## Calculated maximum gap near the Fermi level and substitution energy of point defects in crystals that contain sulfur

For 8 point defects in crystals that contain sulfur, the maximum gap near the Fermi level and substitution energy were calculated with PBEsol, using GPAW, and are collected in the table that follows.

```
crystal	crystal structure	defect	max. gap near the Fermi level (eV)	substitution energy (eV)
LuVS4	I4_1/amd	Hf-doped, cell of 36 atoms	0.662	-0.23
Zn4SeS3	P-43m	Ga-doped, cell of 32 atoms	1.377	1.51
Ba3Sc2S6	I4/mmm	Sr-doped, cell of 33 atoms	0.959	0.42
Cd2SeS	P3m1	As-doped, cell of 36 atoms	0.391	2.05
ZnCdSeS	P3m1	Al-doped, cell of 36 atoms	0.286	0.45
Mg4Se3S	Pm	As-doped, cell of 32 atoms	1.789	3.34
PtS	P4_2/mmc	P-doped, −1% biaxial strain in the (001) plane, cell of 32 atoms	0.482	0.56
MgZn3Se2S2	P3m1	Cd-doped, cell of 32 atoms	1.330	0.39
```

Among these crystals, As-doped Mg4Se3S has the largest maximum gap near the Fermi level and Al-doped ZnCdSeS the smallest. In this table, the maximum gap near the Fermi level and the substitution energy show no clear relation to each other. All defects considered here are neutral. Their energies are given for atoms exchanged with the pure elements.